Listed are 14 crystals of space group Pm that contain tellurium together with their bulk modulus, Young's modulus and density. The numbers come from calculations with SevenNet-l3i5, run in SevenNet 0.13.0.

```
crystal,bulk modulus (GPa),Young's modulus (GPa),density (g/cm³)
Ga3In3TeSe5,40,49.4,5.902
ZnCd3Te2SeS,43,39.4,5.279
Mg3CdHg2Te6,32,30.1,5.220
Ge3SnTe2Se2,31,24.9,5.665
MgZn7Cd2Te10,40,44.1,5.248
Mg7ZnCd2Te10,33,31.9,4.183
Ga3In3Te5Se,39,48.1,6.237
Cd4Fe2Te3Se3,44,33.5,5.405
Ge3SnTe2S2,21,23.8,5.031
Mg5Zn3Cd2Te10,36,36.5,4.515
Mg3PbTe2Se2,30,16.3,4.255
Fe2Te3S,86,94.6,7.434
Fe2TeS3,115,138.4,5.993
Mg3CdCu2Te6,31,30.1,4.662
```

At 7.434 g/cm³, Fe2Te3S tops the table in density, while Mg7ZnCd2Te10 sits at the bottom with 4.183 g/cm³. There is a general tendency for a higher density to go with a higher Young's modulus. Do not expect it to hold for every pair. There are exceptions, Ge3SnTe2Se2 among them. Its density (5.665 g/cm³) is higher than that of Mg5Zn3Cd2Te10 (4.515 g/cm³), while its Young's modulus (24.9 GPa) is lower than that of Mg5Zn3Cd2Te10 (36.5 GPa). There is also an exception in Ge3SnTe2S2 relative to Mg7ZnCd2Te10. Its density of 5.031 g/cm³ is higher than the 4.183 g/cm³ of Mg7ZnCd2Te10, but its Young's modulus of 23.8 GPa is lower than Mg7ZnCd2Te10's 31.9 GPa. A mean density of 4.681 g/cm³ is found for the 6 crystals that contain magnesium, against 5.868 g/cm³ for the remaining ones. Although the density of Ga3In3TeSe5 (5.902 g/cm³) nearly matches that of Fe2TeS3 (5.993 g/cm³), the Young's modulus of Ga3In3TeSe5 is 49.4 GPa, well away from the 138.4 GPa of Fe2TeS3.